### Computed minimum direct gaps for crystals that contain molybdenum

For 12 crystals that contain molybdenum, we calculate the minimum direct gaps with HSE06, running the calculations in the unnamed code, and collect the results in the table below. Before these calculations, PBE relaxes the crystal structures. Unlike the other columns, the mean atomic mass needs no calculation beyond the formula itself.

| crystal | structure | minimum direct gap (eV) | mean atomic mass (u) |
|---|---|---|---|
| Al2MoO6 | P4_2/mnm | 2.2 | 27 |
| WMoO6 | P4mm | 1.2 | 47 |
| MoSiH2O6 | R-3 | 2.8 | 22 |
| MoGeH2O6 | R-3 | 2.9 | 27 |
| Ga2MoO6 | P4_2/mnm | 2.0 | 37 |
| In2MoO6 | P4_2/mnm | 2.2 | 47 |
| WMoO6 | Cmmm | 1.2 | 47 |
| ZrMoH2O6 | R-3 | 3.1 | 29 |
| WMoO6 | P4/mmm | 1.2 | 47 |
| MoSnH2O6 | R-3 | 3.1 | 31 |
| Ba2ZnMoO6 | Fm-3m | 3.6 | 53 |
| HfMoO5 | I4mm | 2.3 | 51 |

The minimum direct gap climbs steadily down the group, as the series MoSiH2O6 2.8 eV, MoGeH2O6 2.9 eV, MoSnH2O6 3.1 eV shows. In these crystals, the minimum direct gap does not follow the mean atomic mass in any clear way.